## Debye temperature, band gap and longitudinal speed of sound of crystals that contain sulfur

The table below lists the Debye temperature, band gap and longitudinal speed of sound of 12 crystals that contain sulfur, all calculated with PBE in the unnamed code.

```
crystal            structure  elastic Debye temperature (K)  band gap (eV)  longitudinal speed of sound (km/s)
Lu3ScS4                Pm-3m                          305.2          0.000                                 4.6
Zn2Cd4TeS5              P3m1                          231.5          0.258                                 4.1
Sn3Pb3Te5S              Pmmm                          193.6          0.000                                 3.3
Ge2Se3S                   C2                          178.7          1.747                                 2.8
YS                 rock salt                          368.8          0.000                                 5.7
BaHfS3      cubic perovskite                          314.2          0.733                                 4.9
Ca2CdHgS4               P3m1                          170.1          0.883                                 3.8
Nb2S5                 I4/mmm                          280.9          0.000                                 5.8
Ti2Pb2SO5               Amm2                          246.3          1.702                                 3.7
Na2LiBi3S6              C2/m                          244.8          1.433                                 3.7
Li2S                P6_3/mmc                          417.4          3.598                                 5.9
Pb3Te2S                P-3m1                          185.8          0.662                                 3.1
```

Knowing the band gap of a crystal here says little about its longitudinal speed of sound. Band gaps calculated with PBE usually come out smaller than measured ones. Calculations of this kind cannot tell whether all of these crystals can actually be made, and some of them exist only on paper.